### Crystals that contain oxygen: volume per atom and density

Calculated values of the volume per atom and density for 11 crystals that contain oxygen are collected in the table. The calculations used PBE in VASP 6.6.1. Only the formula is needed for the mean atomic mass, so it does not depend on the calculations.

<table>
<tr><th>crystal</th><th>mean atomic mass (u)</th><th>volume per atom (Å³)</th><th>density (g/cm³)</th></tr>
<tr><td>Al4O (Cmmm)</td><td>24.8</td><td>15.8</td><td>2.6</td></tr>
<tr><td>SiGe3O8 (C2/m)</td><td>31.2</td><td>9.3</td><td>5.6</td></tr>
<tr><td>Li2Zr2O3 (I4/mmm)</td><td>34.9</td><td>13.7</td><td>4.2</td></tr>
<tr><td>SnO2 (F-43m)</td><td>50.2</td><td>20.3</td><td>4.1</td></tr>
<tr><td>BaZrO3 (P4/mmm)</td><td>55.3</td><td>29.1</td><td>3.2</td></tr>
<tr><td>Hf3SiO8 (Immm)</td><td>57.6</td><td>11.5</td><td>8.3</td></tr>
<tr><td>HfO2 (P1)</td><td>70.2</td><td>11.2</td><td>10.4</td></tr>
<tr><td>Rh2O (antifluorite)</td><td>73.9</td><td>13.0</td><td>9.5</td></tr>
<tr><td>PbO2 (Aea2)</td><td>79.7</td><td>16.3</td><td>8.1</td></tr>
<tr><td>PbO2 (fluorite)</td><td>79.7</td><td>13.2</td><td>10.0</td></tr>
<tr><td>Ho2O (Pmmm)</td><td>115.3</td><td>22.8</td><td>8.4</td></tr>
</table>

- At the top of the range of density is HfO2 with 10.4 g/cm³. At the bottom is Al4O with 2.6 g/cm³.
- A higher mean atomic mass mostly goes with a higher density in this table.
- Against this tendency, BaZrO3 has a higher mean atomic mass than SiGe3O8 (55.3 u against 31.2 u) and still a lower density (3.2 g/cm³ against 5.6 g/cm³).
- For BaZrO3, the mean atomic mass is higher than for SiGe3O8, yet the density is lower. This comes from the room each atom takes up, 29.1 Å³ against 9.3 Å³. With density equal to mean atomic mass over volume per atom, the volume wins.
- Likewise, Ho2O does not fit the pattern when set beside HfO2. Its mean atomic mass is higher (115.3 u against 70.2 u), yet the density of Ho2O is lower than that of HfO2, 8.4 g/cm³ against 10.4 g/cm³.
- The volume per atom of Ho2O is 22.8 Å³, compared with 11.2 Å³ for HfO2. That is why Ho2O ends up less dense even with its heavier atoms, because density is mean atomic mass divided by volume per atom.